Results for crystals of space group P4/mmm that contain germanium: lattice parameter a and band gap

This table holds lattice parameter a and band gap of 8 crystals of space group P4/mmm that contain germanium, each computed with HSE06 using the unnamed plane-wave code.

\begin{tabular}{lrr}
\hline
crystal & a (Å) & band gap (eV) \\
\hline
Pd4SiGe & 3.95 & 0.00 \\
Ba2ZrGeO6 & 4.10 & 3.47 \\
Pt4SiGe & 3.95 & 0.00 \\
Ru4SiGe & 3.97 & 0.00 \\
SrCaGe2O6 & 5.33 & 2.44 \\
NiSiGe & 3.90 & 0.00 \\
Sr6SiGeO2 & 5.04 & 0.26 \\
Ca6SiGeO2 & 4.71 & 0.48 \\
\hline
\end{tabular}

The band gap and the lattice parameter a tend to rise together, with some exceptions. The comparison between Ba2ZrGeO6 and Sr6SiGeO2 breaks the pattern. The band gap is 3.47 eV for Ba2ZrGeO6 and 0.26 eV for Sr6SiGeO2, but the lattice parameter a of Ba2ZrGeO6, 4.10 Å, is smaller than the 5.04 Å found for Sr6SiGeO2. Of the entries, 4 contain oxygen. Their band gap averages 1.66 eV, that of the others 0.00 eV.